For 12 crystals that contain oxygen, the elastic constant C11, maximum zone-centre phonon frequency without LO shift and density were calculated with SevenNet-0, using SevenNet, and are collected in the following table.

```
crystal	structure	C11 (GPa)	max. phonon at Γ, no LO shift (cm⁻¹)	density (g/cm³)
Na2AgSbO4	P-6m2	22	715.31	4.511
Bi2SeO2	I4/mmm	135	395.74	9.206
Al2Tl2SO3	R-3m	143	984.34	5.630
ScFeBi2O6	R3	161	596.37	7.591
La2SnPbO6	R-3	175	566.84	7.023
LiNiO2	P4/mmm	204	464.90	4.792
AlGaCu2O4	P-3m1	237	751.07	5.536
Y3AlO6	R3	269	616.14	4.956
LaLuGa2O6	P4/mmm	284	754.14	7.939
ZrTiNbO6	P3m1	326	465.50	5.774
Os2As2O7	Fd-3m	335	669.12	8.205
CaZrAl2O6	P4/mmm	359	835.38	4.643
```

When the crystals are compared by maximum zone-centre phonon frequency without LO shift and by elastic constant C11, no clear connection between the two is found. The elastic constant C11 ranges from 22 GPa for Na2AgSbO4 to 359 GPa for CaZrAl2O6.